The 7 crystals that contain oxygen in the table below are compared by their effective electron mass and band gap. Every entry is a calculated value, obtained with PBEsol+U as implemented in Quantum ESPRESSO. The crystal structures used here had previously been relaxed with r2SCAN.

```
crystal	structure	electron mass (mₑ)	band gap (eV)
MgZn2CdO4	Pm	0.202	1.015
BaCu2O2	I4/mmm	0.238	0.431
Ba2TiPbO6	P4/mmm	0.301	0.725
MgHfO3	P4mm	0.405	2.106
MgTiO3	P4mm	0.540	3.212
Ba2ZrTiO6	P4/mmm	0.610	2.531
BaCaHf2O6	Amm2	0.697	3.737
```

The effective electron mass ranges from 0.202 mₑ for MgZn2CdO4 to 0.697 mₑ for BaCaHf2O6. As a rule, though not without exceptions, the band gap rises with the effective electron mass. One departure from the rule concerns BaCu2O2 and MgZn2CdO4. Although BaCu2O2 has the larger effective electron mass (0.238 mₑ, compared with 0.202 mₑ), its band gap of 0.431 eV is smaller than the 1.015 eV of MgZn2CdO4.